Here are 14 point defects in crystals that contain silicon with their gap between filled and empty levels and maximum atomic spin moment. None of these numbers were measured. They come from rSCAN calculations run in VASP. Before these calculations, the structures had been relaxed with r2SCAN.

\begin{tabular}{lrrrr}
\hline
crystal & crystal structure & defect & gap between filled and empty levels (eV) & max. spin moment of an atom (μB) \\
\hline
SiO2 & P3\_221 & Al-doped, cell of 27 atoms & 0.000 & 0.2 \\
SiGe2SnO8 & Cmmm & Ge vacancy, cell of 23 atoms & 0.000 & 0.5 \\
Si7Sn & P-43m & Sn vacancy, cell of 31 atoms & 0.000 & 0.1 \\
Si3SnO8 & Cmmm & Si vacancy (site 1 of 2), cell of 23 atoms & 0.000 & 0.5 \\
SiGeO4 & P2\_1/c & Ge vacancy, cell of 35 atoms & 0.000 & 0.6 \\
Y2Si2O7 & C2/m & Sr-doped, cell of 33 atoms & 0.037 & 0.2 \\
Al2SiO5 & P-1 & Ga-doped, cell of 32 atoms & 0.137 & 0.4 \\
Ni2SiO4 & spinel & 12.5\% C & 0.294 & 1.7 \\
MgSiN2 & I-42d & Si-on-N antisite, cell of 32 atoms & 0.376 & 0.2 \\
CaLi2SiO4 & I-42m & Ca-on-Li antisite, cell of 32 atoms & 0.449 & 0.2 \\
Mg2SiO4 & P-3m1 & Bi-doped, cell of 42 atoms & 0.742 & 0.3 \\
Ge2SiN4 & I-42d & Si vacancy, cell of 27 atoms & 0.746 & 0.6 \\
ZrHfSi2O8 & P-4m2 & 12.5\% N & 1.034 & 0.6 \\
SrSiO3 & C2/c & Sb-doped, cell of 30 atoms & 1.223 & 0.3 \\
\hline
\end{tabular}

The gap between filled and empty levels and the maximum atomic spin moment show no clear link in this table.